Comparing crystals of space group P3m1 that contain selenium by elastic constant C33 and Debye temperature

In this example, UPET and PET-MAD-S 1.6 were used to calculate the elastic constant C33 and Debye temperature for 19 crystals of space group P3m1 that contain selenium, and the results are collected in the table below. Only the mean atomic mass is not calculated here. It is simply derived from the formula of each crystal.

```
crystal,C33 (GPa),elastic Debye temperature (K),mean atomic mass (u)
Zn4TeSeS2,124,290,66.5
Zn6TeSe3S2,123,285,68.4
MgZn5Se3S3,120,306,57.0
Zn3TeSeS,114,278,72.5
ZnHgSeS,109,205,94.3
Mg3Zn3Se2S4,106,313,46.3
GaCuTeSe,105,235,85.0
Zn3CdTe2Se2,100,217,90.2
MgCd7Se2S6,88,207,72.6
Cd6SeS5,87,198,76.1
Hg4TeSeS2,81,148,134.1
Cd4TeSeS2,79,190,90.0
Cd2HgSe3,75,164,110.4
Mg6Se5S,73,270,47.7
Cd3HgTe2Se2,72,151,118.9
SnPb5TeSe5,63,181,139.8
InAuSe2,57,136,117.4
Ge2SnTe2Se,26,202,99.7
Ge5SnTeSe5,25,216,83.7
```

As a general pattern, the elastic constant C33 tends to be higher where the Debye temperature is higher. Some crystals may not follow it. Looking closely, Ge5SnTeSe5 and Hg4TeSeS2 do not fit the pattern. The Debye temperature is 216 K for Ge5SnTeSe5 and 148 K for Hg4TeSeS2, while the elastic constant C33 is 25 GPa for Ge5SnTeSe5 and 81 GPa for Hg4TeSeS2, so the elastic constant C33 of Ge5SnTeSe5 is lower. Looking down the column, Zn4TeSeS2 has the highest elastic constant C33 in the table (124 GPa), while Ge5SnTeSe5 has the lowest (25 GPa). Here is another way to group the data. Taking only the 3 crystals that contain tin, the mean elastic constant C33 is 38 GPa. All the others give 95 GPa.